Calculated maximum gap near the Fermi level, distance to the site's neighbours and change in volume per atom for a set of point defects in crystals that contain hafnium

For each of 16 point defects in crystals that contain hafnium, we calculated the maximum gap near the Fermi level, distance to the site's neighbours and change in volume per atom with PBEsol, using VASP.

```
crystal     crystal structure                                                                defect  max. gap near the Fermi level (eV)  mean distance to neighbours (Å)  change in volume (%)
ZrHfO4                 Pmn2_1                                            Ti-doped, cell of 24 atoms                                 2.7                           1.9872                -2.464
Hf2SiSnO8               I-4m2                                            Ge-doped, cell of 48 atoms                                 3.5                           1.7392                -1.625
Mg2HfSiO6                  R3                                            Ga-doped, cell of 40 atoms                                 4.7                           2.0194                -1.010
SrHfO3                 I4/mcm                                            La-doped, cell of 30 atoms                                 4.1                           2.6817                 0.016
HfFe2MoSb2                R3m                                            Sc-doped, cell of 24 atoms                                 0.4                           2.8248                 0.135
MgHfTiO5                 C2/m                                            Zr-doped, cell of 48 atoms                                 3.0                           2.0848                 0.202
HfTiO4               P2_12_12                                            Zr-doped, cell of 24 atoms                                 2.7                           2.0901                 0.395
HfSn3O8                  Pmmm                                            Zr-doped, cell of 24 atoms                                 1.8                           2.0936                 0.618
Hf3TiO8                 I-42m                                            Ta-doped, cell of 24 atoms                                 3.3                           1.9379                 0.626
HfSnO4                   Cmmm     Sb-doped, +3% biaxial strain in the (001) plane, cell of 24 atoms                                 1.3                           2.1317                 0.631
HfSiO4               I4_1/amd                                                              16.7% Al                                 5.2                           1.7300                 1.165
Zr2HfGeO8                 I-4                                             N-doped, cell of 24 atoms                                 2.7                           2.1484                 1.424
Li8HfO6                   R-3                                                               8.33% N                                 3.9                           2.1054                 1.436
HfSiC2                 P6_3mc  Sb-doped, +0.8% biaxial strain in the (0001) plane, cell of 32 atoms                                 0.8                           2.1627                 1.749
HfPN3                    Amm2                                            As-doped, cell of 30 atoms                                 0.7                           1.8219                 1.775
Zr3HfO8                 P-4m2                                                              8.33% La                                 4.1                           2.3570                 2.279
```

Across the table, the distance to the site's neighbours does not follow the change in volume per atom in any obvious way. Ti-doped ZrHfO4 and Zr3HfO8 with 8.33% La mark the lower and upper limits of the change in volume per atom, with -2.464 % and 2.279 % respectively.